Listed: formation energy, volume per atom, effective electron mass and band gap of 18 crystals that contain barium. All values were calculated with PBE in Quantum ESPRESSO.

| crystal | structure | formation energy (eV/atom) | volume per atom (Å³) | electron mass (mₑ) | band gap (eV) |
|---|---|---|---|---|---|
| BaSrF4 | Imma | -3.894 | 18.63 | 0.542 | 6.346 |
| BaLiGaF6 | P312 | -3.162 | 15.24 | 0.597 | 6.182 |
| BaSrCl2F2 | Imma | -3.268 | 22.42 | 0.594 | 5.684 |
| Ba2ZrSi2O8 | P4bm | -3.070 | 15.84 | 0.499 | 4.485 |
| BaSrHf2O6 | P4/mmm | -3.357 | 14.60 | 0.491 | 3.744 |
| BaCaZr2O6 | Amm2 | -3.217 | 14.76 | 0.708 | 3.390 |
| BaZr2PbO6 | Pmm2 | -2.882 | 15.09 | 0.705 | 3.359 |
| Ba2Hf4SnPbO12 | Pmm2 | -2.944 | 14.79 | 1.033 | 3.268 |
| BaSrZr2O6 | P4/mmm | -3.273 | 14.83 | 0.514 | 3.244 |
| BaZrAl2O6 | R32 | -2.838 | 11.22 | 0.881 | 3.054 |
| Ba2HfTiO6 | Fm-3m | -3.211 | 13.94 | 0.697 | 2.429 |
| BaSrHfTiO6 | Pmmm | -3.217 | 13.59 | 0.689 | 2.350 |
| Ba2Hf2N3F3 | P-4m2 | -2.294 | 15.92 | 0.532 | 2.261 |
| BaSeS | Cc | -1.411 | 32.15 | 0.315 | 1.071 |
| Ba2TeO | R-3m | -1.938 | 31.45 | 0.426 | 1.060 |
| Ba2TiPbO6 | P4mm | -2.378 | 14.95 | 0.480 | 0.857 |
| Ba3Al3SiGe2H3 | R3 | -0.507 | 21.56 | 0.248 | 0.728 |
| Ba4Zn2Bi2AsP | Cm | -0.831 | 34.28 | 0.451 | 0.397 |

The volume per atom ranges from 11.22 Å³ for BaZrAl2O6 to 34.28 Å³ for Ba4Zn2Bi2AsP. A larger effective electron mass tends to go with a smaller volume per atom, though not in every case. BaLiGaF6 and BaSrHf2O6 run against this. BaLiGaF6 has the larger effective electron mass (0.597 mₑ against 0.491 mₑ), but its volume per atom, 15.24 Å³, is larger than the 14.60 Å³ of BaSrHf2O6. Averaged over the 11 crystals that contain oxygen, the volume per atom is 15.91 Å³. Over the remaining crystals it is 22.89 Å³. It should be kept in mind that PBE usually gives band gaps smaller than those measured.